The table lists the maximum atomic spin moment and gap between filled and empty levels of 13 point defects in crystals that contain nitrogen. All values were calculated with r2SCAN in VASP 6.6.1. Before these calculations, the structures had been relaxed with PBE.

| crystal | crystal structure | defect | max. spin moment of an atom (μB) | gap between filled and empty levels (eV) |
|---|---|---|---|---|
| Si3Ge3N8 | C2 | 12.5% O | 0.358 | 0.00 |
| ScAl5N6 | R3 | O-doped, cell of 24 atoms | 0.150 | 0.00 |
| AlIn2N3 | Cmc2_1 | Al vacancy, cell of 23 atoms | 0.541 | 0.25 |
| SiGe5N8 | I-4 | Bi-doped, cell of 28 atoms | 0.141 | 0.00 |
| GaIn2N3 | P3m1 | Ga vacancy (site 1 of 2), cell of 35 atoms | 0.513 | 0.05 |
| AlBN2 | P-4m2 | Pb-doped, cell of 32 atoms | 0.158 | 0.55 |
| Al2Ga3InN6 | P3m1 | N interstitial, cell of 37 atoms | 0.460 | 0.76 |
| CaLi3MnN3 | R-3 | Sb-doped, cell of 32 atoms | 2.884 | 0.00 |
| Si2N2O | Cmc2_1 | 25% Bi | 0.244 | 0.41 |
| YAlInN3 | P3m1 | Al vacancy, cell of 23 atoms | 0.426 | 0.00 |
| InAlN2 | Cm | Zn-doped, cell of 36 atoms | 0.199 | 0.00 |
| AlN | – | N vacancy, sheet, cell of 31 atoms | 0.028 | 0.34 |
| Si2GeN4 | I-42d | Si vacancy, cell of 27 atoms | 0.539 | 0.58 |

No clear trend links the maximum atomic spin moments to the gaps between filled and empty levels in these data.